### Computed electronic permittivity, birefringence and formation energy of crystals of space group R-3m that contain nitrogen

The table below lists the electronic permittivity, birefringence and formation energy of 6 crystals of space group R-3m that contain nitrogen. All values were calculated with r2SCAN in the unnamed code.

| crystal | electronic relative permittivity | birefringence, extraordinary less ordinary index | formation energy (eV/atom) |
|---|---|---|---|
| MgCN2 | 3.2 | 0.505 | -0.782 |
| GaAlN2 | 5.8 | 0.008 | -0.795 |
| Si5GeN8 | 5.1 | 0.022 | -0.907 |
| CaLiMg3B3N6 | 4.3 | 0.095 | -1.047 |
| ScGaN2 | 8.0 | -0.060 | -1.153 |
| Li5NCl2 | 3.4 | -0.021 | -1.274 |

When the crystals were compared, those with a higher birefringence mostly also had a higher formation energy. An exception to this was CaLiMg3B3N6: its birefringence (0.095) was higher than that of GaAlN2 (0.008), but its formation energy (-1.047 eV/atom) was lower than that of GaAlN2 (-0.795 eV/atom). The formation energy ranged from -1.274 eV/atom for Li5NCl2 to -0.782 eV/atom for MgCN2.